Mean nearest-neighbour distance, density and formation energy across crystals that contain tungsten

This covers 9 crystals that contain tungsten. For each one the table gives mean nearest-neighbour distance, density and formation energy, calculated with PBEsol in the unnamed plane-wave code.

```
crystal	structure	mean nearest-neighbour distance (Å)	density (g/cm³)	formation energy (eV/atom)
CrNi10W	Cm	2.45	10.494	0.003
CoWMo2Si8	Immm	2.53	7.039	-0.424
VWSn2S8	C2/m	2.40	4.650	-0.539
ThLaW2B8	Amm2	2.05	10.181	-0.543
Ta2WCN2	Amm2	2.20	15.377	-0.906
V6WN7	R-3	2.01	8.019	-1.030
Ir3WO8	Immm	1.96	11.439	-1.159
WO3	R-3c	1.90	7.164	-2.178
TaNb2WO8	Cmm2	2.00	8.153	-2.448
```

The highest formation energy in the table belongs to CrNi10W (0.003 eV/atom). The lowest belongs to TaNb2WO8 (-2.448 eV/atom). If you sort by formation energy, the mean nearest-neighbour distance mostly rises along with it. A higher formation energy tends to mean a larger mean nearest-neighbour distance. It doesn't hold for every pair. CrNi10W has a formation energy of 0.003 eV/atom and CoWMo2Si8 one of -0.424 eV/atom. Still, the mean nearest-neighbour distance of CrNi10W (2.45 Å) is smaller than that of CoWMo2Si8 (2.53 Å). The 3 crystals that contain oxygen have a mean formation energy of -1.928 eV/atom. The others average -0.573 eV/atom.